Shear modulus and elastic constant C13 in crystals of two elements

For 8 crystals of two elements, shear modulus and elastic constant C13 were calculated with PBE+rVV10L, using VASP 6.6.1. The results are collected below.

| crystal | shear modulus (GPa) | C13 (GPa) |
|---|---|---|
| MgI2 (CdI2 type) | 8.3 | 5 |
| MgBr2 (CdI2 type) | 9.3 | 5 |
| MgCl2 (CdI2 type) | 10.4 | 4 |
| CdTe (wurtzite) | 12.1 | 26 |
| CdSe (wurtzite) | 13.6 | 35 |
| CdS (wurtzite) | 16.0 | 42 |
| MoSe2 (R3m) | 29.4 | 11 |
| TaCu (P4/mmm) | 55.9 | 145 |

TaCu and MgI2 mark the two ends of the range in shear modulus, with 55.9 GPa and 8.3 GPa. In general, the shear modulus increases with the elastic constant C13, though not in every case. Compare CdSe and MoSe2. With 35 GPa, the elastic constant C13 of CdSe is higher than the 11 GPa of MoSe2, yet its shear modulus, 13.6 GPa, is lower than 29.4 GPa.